Crystals that contain aluminium: effective electron mass, effective hole mass and band gap

Calculations with PBEsol+D3, performed in GPAW, yield the effective electron mass, effective hole mass and band gap of the 10 crystals that contain aluminium listed below. All calculations use structures relaxed beforehand with PBEsol. Mean atomic masses are included for reference. They are fixed by the formula and are not calculated quantities.

| crystal | structure | electron mass (mₑ) | hole mass (mₑ) | mean atomic mass (u) | band gap (eV) |
|---|---|---|---|---|---|
| Al7GaN8 | Cm | 0.29 | 0.72 | 23.2 | 3.80 |
| Al7InN8 | Cm | 0.30 | 0.94 | 26.0 | 2.60 |
| Ga3AlN4 | Pm | 0.21 | 0.49 | 36.5 | 2.48 |
| Al4As3P | Amm2 | 0.29 | 0.25 | 45.5 | 1.21 |
| Al2InAsP2 | P3m1 | 0.34 | 0.25 | 50.9 | 1.26 |
| AlGa5As3P3 | Cm | 0.11 | 0.18 | 57.8 | 1.09 |
| Al2SbAs | R3m | 0.10 | 0.19 | 62.7 | 0.43 |
| Al4Bi2SbP | I-42m | 0.26 | 0.12 | 84.8 | 0.54 |
| AlGaHgSe4 | I-4 | 0.14 | 0.29 | 87.6 | 1.35 |
| Al3GaBi2SbP | Cm | 0.03 | 0.07 | 90.2 | 0.32 |

A higher mean atomic mass goes, as a rule, with a smaller effective electron mass. An exception is Al2InAsP2 compared with Al7GaN8. Although Al2InAsP2 has the higher mean atomic mass, 50.9 u against 23.2 u, its effective electron mass of 0.34 mₑ is larger than the 0.29 mₑ of Al7GaN8. The 3 crystals that contain antimony have a mean effective electron mass of 0.13 mₑ. For the remaining crystals the mean is 0.24 mₑ. The largest effective electron mass in the table belongs to Al2InAsP2, with 0.34 mₑ, and the smallest to Al3GaBi2SbP, with 0.03 mₑ.